Here we look at 9 crystals of four elements. Their band gaps, as listed below, are results of calculations with mBJ, performed in VASP 6.6.1. It should be mentioned that the crystal structures were taken from an earlier relaxation with r2SCAN. Unlike the other columns, the mean atomic mass does not come from the calculations but from the formula of each crystal.

```
crystal             mean atomic mass (u)  band gap (eV)
AlGa2InSb4 (Pmm2)                  96.04          0.842
AlGaIn2As4 (P-42m)                 78.25          1.174
AlGa2SbAs2 (Imm2)                  73.01          1.264
AlGa3SbAs3 (Cm)                    72.83          1.182
Ba2HfTiO6 (Fm-3m)                  59.70          3.428
SrZr2PbO6 (Amm2)                   57.33          4.489
NaLi3Ta4O12 (R32)                  47.98          4.476
NaLiY2S4 (P-1)                     42.00          2.807
Ca3HfTi2O9 (P-3m1)                 35.90          3.427
```

The table suggests an inverse connection between band gap and mean atomic mass. Crystals with a larger band gap usually show a lower mean atomic mass. Not every crystal fits this picture. For SrZr2PbO6 the band gap is 4.489 eV, which is larger than the 3.427 eV of Ca3HfTi2O9, but for Ca3HfTi2O9 the mean atomic mass is 35.90 u, and that of SrZr2PbO6, 57.33 u, is higher. Of the crystals in the table, 4 contain gallium. Their mean band gap is 1.115 eV, whereas the remaining crystals have a mean of 3.725 eV.